Each row gives one of 12 crystals of space group P3m1. The columns hold the Poisson's ratio, Young's modulus, bulk modulus and maximum zone-centre phonon frequency without LO shift, as calculated with SevenNet-l3i5 in SevenNet 0.13.0.

| crystal | Poisson's ratio | Young's modulus (GPa) | bulk modulus (GPa) | max. phonon at Γ, no LO shift (cm⁻¹) |
|---|---|---|---|---|
| NbMoN | 0.38 | 158 | 217.9 | 435.92 |
| NbWC | 0.35 | 195 | 211.5 | 523.28 |
| ZnSiN2 | 0.31 | 208 | 180.0 | 1015.71 |
| NbCrSi3C5 | 0.32 | 188 | 178.5 | 855.83 |
| CoPt2W2Si4 | 0.43 | 70 | 178.1 | 438.71 |
| Ti3V3Al2C4 | 0.28 | 205 | 158.1 | 655.07 |
| ZrNbC | 0.31 | 168 | 150.0 | 521.71 |
| LuScAl2O6 | 0.26 | 121 | 83.9 | 850.86 |
| GaCuS2 | 0.34 | 68 | 69.0 | 365.99 |
| Si7Sn9 | 0.34 | 49 | 50.8 | 395.33 |
| Mg4TeSeS2 | 0.33 | 47 | 44.7 | 357.96 |
| Zn2CdHg3Te6 | 0.34 | 34 | 35.9 | 154.08 |

The maximum zone-centre phonon frequency without LO shift is highest for ZnSiN2, with 1015.71 cm⁻¹. It is lowest for Zn2CdHg3Te6, with 154.08 cm⁻¹. In this table, the maximum zone-centre phonon frequency without LO shift tends to be higher where the Young's modulus is higher. NbWC and LuScAl2O6 do not fit the tendency. The Young's modulus is 195 GPa for NbWC and 121 GPa for LuScAl2O6. The maximum zone-centre phonon frequency without LO shift is 523.28 cm⁻¹ for NbWC and 850.86 cm⁻¹ for LuScAl2O6, so the maximum zone-centre phonon frequency without LO shift of NbWC is lower. ZnSiN2 and Ti3V3Al2C4 are close in Young's modulus: 208 GPa and 205 GPa. In maximum zone-centre phonon frequency without LO shift they are far apart: 1015.71 cm⁻¹ and 655.07 cm⁻¹. These results do not settle whether each crystal can be made. Some are purely theoretical.